Electron affinity, band gap and ionisation energy of films with (110) faces

This table holds calculated values of the electron affinity, band gap and ionisation energy for 7 films with (110) faces. All calculations used WC and were run in SIESTA. Before these calculations, the structures had been relaxed with PBEsol.

| crystal | crystal structure | film | electron affinity (eV) | band gap (eV) | ionisation energy (eV) |
|---|---|---|---|---|---|
| TiRhAs(110) | – | 8 Å, As at the surface | 3.8 | 0.2 | 3.99 |
| MgSiAs2(110) | I-42d | 6.3 Å | 4.6 | 0.4 | 4.99 |
| GaCuTe2(110) | I-42d | 8.5 Å | 3.8 | 0.9 | 4.66 |
| HgSe(110) | zinc blende | 6.6 Å | 4.3 | 1.0 | 5.32 |
| InAs(110) | zinc blende | 4.3 Å | 3.5 | 1.6 | 5.09 |
| SnC(110) | zinc blende | 10.7 Å, H-capped | 2.7 | 1.8 | 4.41 |
| SiC(110) | zinc blende | 7.7 Å, H-capped | 3.2 | 2.0 | 5.14 |

As a rule, the electron affinity tends to be smaller where the band gap is larger. Compare HgSe(110) and TiRhAs(110): HgSe(110) has a larger band gap, 1.0 eV against 0.2 eV, and still its electron affinity of 4.3 eV is larger than the 3.8 eV of TiRhAs(110). Averaged over the 3 crystals that contain arsenic, the band gap is 0.7 eV. For the rest it is 1.4 eV.